### Computed formation energy, Poisson's ratio, elastic constant C12 and volume per atom of selected crystals of three elements

Values of formation energy, Poisson's ratio, elastic constant C12 and volume per atom were computed with rVV10 in the unnamed code for 14 crystals of three elements. They are listed below.

\begin{tabular}{lrrrrr}
\hline
crystal & structure & formation energy (eV/atom) & Poisson's ratio & C12 (GPa) & volume per atom (Å³) \\
\hline
Ge3I5Br & P3m1 & -0.74 & 0.29 & 14.1 & 35.516 \\
In2TeSe & R3m & -0.37 & 0.28 & 18.2 & 33.732 \\
Ga3InTe4 & P3m1 & -0.31 & 0.26 & 18.8 & 32.867 \\
SnBiBr & P3m1 & -0.32 & 0.43 & 29.0 & 31.193 \\
Sc4GeTe7 & P-3m1 & -0.96 & 0.26 & 19.8 & 30.309 \\
HgGe2Br6 & P-3m1 & -0.81 & 0.33 & 17.9 & 30.101 \\
Sb2TeSe2 & R3m & -0.22 & 0.26 & 22.9 & 30.096 \\
ZrTeSe & P-3m1 & -1.07 & 0.24 & 20.1 & 28.670 \\
MgGa2Se4 & R-3m & -0.75 & 0.29 & 33.1 & 25.140 \\
ReTeSe & P-3m1 & 0.15 & 0.36 & 49.1 & 24.193 \\
TaNb3S8 & P-3m1 & -1.15 & 0.24 & 33.4 & 19.963 \\
Si2SeS3 & P-3m1 & -0.51 & 0.24 & 41.5 & 19.611 \\
GeSnO2 & P4/nmm & -1.31 & 0.30 & 92.9 & 16.824 \\
Co2CCl2 & P-3m1 & -0.13 & 0.36 & 95.2 & 13.935 \\
\hline
\end{tabular}

The elastic constant C12 ranges from 14.1 GPa for Ge3I5Br to 95.2 GPa for Co2CCl2. Crystals with a larger volume per atom mostly have a lower elastic constant C12. This does not hold for Ga3InTe4 and HgGe2Br6: Ga3InTe4 has the larger volume per atom of the two, 32.867 Å³ compared with 30.101 Å³, while its elastic constant C12 of 18.8 GPa is higher than the 17.9 GPa of HgGe2Br6.